**Volume per atom and band gap of crystals that contain oxygen, computed values**

The table below lists the volume per atom and band gap of 10 crystals that contain oxygen, all calculated with PBE in VASP.

| crystal | structure | volume per atom (Å³) | band gap (eV) |
|---|---|---|---|
| Zn3BiO | Pm-3m | 17.4 | 0.0 |
| AlO5 | R-3m | 9.5 | 0.0 |
| ZnBeTeO | P-6m2 | 16.6 | 0.0 |
| Rh2O | P6_3/mmc | 11.9 | 0.0 |
| Ta2Si2O | P6/mmm | 18.5 | 0.0 |
| Ge2Sb2O | P-3m1 | 20.4 | 0.2 |
| Ge3SnO8 | Immm | 10.5 | 0.9 |
| TiO2 | I4/m | 12.1 | 1.6 |
| Ac2SeO2 | P-3m1 | 23.3 | 2.4 |
| SiO2 | Pbcn | 7.9 | 5.3 |

The band gap and the volume per atom show no clear relation to each other in this table.